Below are 11 crystals of the CdI2 type with their mean nearest-neighbour distance, Fermi velocity and density of states near the Fermi level. The values come from rev-vdW-DF2 calculations run in Quantum ESPRESSO 7.5. The mean atomic mass is taken from the formula of each crystal. It is not a result of the calculations.

| crystal | mean nearest-neighbour distance (Å) | mean atomic mass (u) | mean Fermi velocity (×10⁵ m/s) | DOS within 0.2 eV of the Fermi level (states/eV per atom) |
|---|---|---|---|---|
| RuSe2 | 2.49 | 86.3 | 2.691 | 1.297 |
| IrTe2 | 2.68 | 149.1 | 5.629 | 0.616 |
| SiTe2 | 2.73 | 94.4 | 5.013 | 0.492 |
| MoS2 | 2.43 | 53.4 | 3.824 | 0.420 |
| WSe2 | 2.56 | 113.9 | 4.054 | 0.364 |
| VSe2 | 2.47 | 69.6 | 2.977 | 0.800 |
| PdSe2 | 2.54 | 88.1 | 5.639 | 0.421 |
| RuS2 | 2.37 | 55.1 | 2.274 | 1.327 |
| ZrTe2 | 2.90 | 115.5 | 4.832 | 0.315 |
| Cu2Au | 2.56 | 108.0 | 10.570 | 0.298 |
| Se2C | 2.26 | 56.7 | 5.809 | 0.612 |

Among these crystals, ZrTe2 has the largest mean nearest-neighbour distance (2.90 Å) and Se2C the smallest mean nearest-neighbour distance (2.26 Å). In most pairs of crystals, the one with the higher mean atomic mass also has the larger mean nearest-neighbour distance. Not every crystal fits. WSe2 has the higher mean atomic mass (113.9 u, against 94.4 u for SiTe2) but the smaller mean nearest-neighbour distance (2.56 Å, against 2.73 Å).